Calculated refractive index, static permittivity and Poisson's ratio for crystals of two elements

Below you'll find refractive index, static permittivity and Poisson's ratio for 6 crystals of two elements. These are calculated values (PBEsol, run in VASP).

\begin{tabular}{lrrrr}
\hline
crystal & structure & long-wavelength refractive index & static relative permittivity & Poisson's ratio \\
\hline
GaN & NiAs type & 2.97 & 53 & 0.39 \\
TiO2 & I4\_1/amd & 2.59 & 49 & 0.36 \\
BaSe & rock salt & 2.36 & 14 & 0.26 \\
AgBr & rock salt & 2.55 & 13 & 0.41 \\
Al2O3 & R-3c & 1.81 & 10 & 0.24 \\
SiO2 & P3\_221 & 1.58 & 5 & 0.04 \\
\hline
\end{tabular}

The Poisson's ratio ranges from 0.04 for SiO2 up to 0.41 for AgBr. As a rule, a higher Poisson's ratio goes along with a higher refractive index in this table, though it doesn't hold for every pair. One exception is AgBr compared with GaN: the Poisson's ratio of AgBr is higher (0.41 against 0.39), but its refractive index is lower, at 2.55 against 2.97. The mean Poisson's ratio is 0.21 among the 3 crystals that contain oxygen and 0.35 among the remaining ones.